This memo covers 8 crystals of space group Im-3m that contain rhodium. For each one the table gives the lattice parameter a and density, calculated with PBEsol in GPAW 26.7.0.

| crystal | a (Å) | density (g/cm³) |
|---|---|---|
| VRh12Sb3 | 7.758 | 11.74 |
| ZrV3Rh12 | 7.609 | 11.15 |
| V3Rh12Sb | 7.608 | 11.38 |
| NbV3Rh12 | 7.578 | 11.30 |
| TiV3Rh12 | 7.553 | 11.07 |
| Sc4Ag3Rh | 6.658 | 6.82 |
| Sc4AgRh3 | 6.470 | 7.31 |
| Ti3AlRh4 | 6.108 | 8.49 |

VRh12Sb3 has the largest lattice parameter a in the table, at 7.758 Å, and Ti3AlRh4 the smallest lattice parameter a, at 6.108 Å. Lattice parameter a and density broadly move together. Most crystals with a larger lattice parameter a also have a higher density. I find that Sc4Ag3Rh and Ti3AlRh4 break the tendency. Sc4Ag3Rh has the larger lattice parameter a (6.658 Å to 6.108 Å), while its density, 6.82 g/cm³, is lower than that of Ti3AlRh4, 8.49 g/cm³. Averaged over the 5 crystals that contain vanadium, the lattice parameter a is 7.621 Å, against 6.412 Å for the rest.